### Calculated volume per atom, density and minimum direct gap across crystals that contain barium

The table below collects the calculated volume per atom, density and minimum direct gap of 7 crystals that contain barium, obtained with vdW-DF3-opt2 in Quantum ESPRESSO. As for the mean atomic mass, it follows from the formula and involves no calculation.

| crystal | structure | volume per atom (Å³) | density (g/cm³) | minimum direct gap (eV) | mean atomic mass (u) |
|---|---|---|---|---|---|
| BaCaLi2Bi2 | P-3m1 | 28.822 | 5.850 | 0.606 | 102 |
| BaCaLi2Sb2 | P-3m1 | 27.325 | 4.404 | 0.717 | 72 |
| BaCaLi2As2 | P-3m1 | 23.112 | 4.085 | 0.882 | 57 |
| BaCu2O2 | I4_1/amd | 16.475 | 5.975 | 1.437 | 59 |
| Ba3Zr2TiO9 | P-3m1 | 14.134 | 6.158 | 2.747 | 52 |
| Ba3Zr2PbO9 | P-3m1 | 15.189 | 6.892 | 2.994 | 63 |
| Ba3Zr2HfO9 | P-3m1 | 14.785 | 6.865 | 3.522 | 61 |

Where the volume per atom is larger, the minimum direct gap is usually smaller. An exception appears with Ba3Zr2PbO9 and Ba3Zr2TiO9. Although Ba3Zr2PbO9 has the larger volume per atom (15.189 Å³ against 14.134 Å³), its minimum direct gap of 2.994 eV is larger than the 2.747 eV of Ba3Zr2TiO9.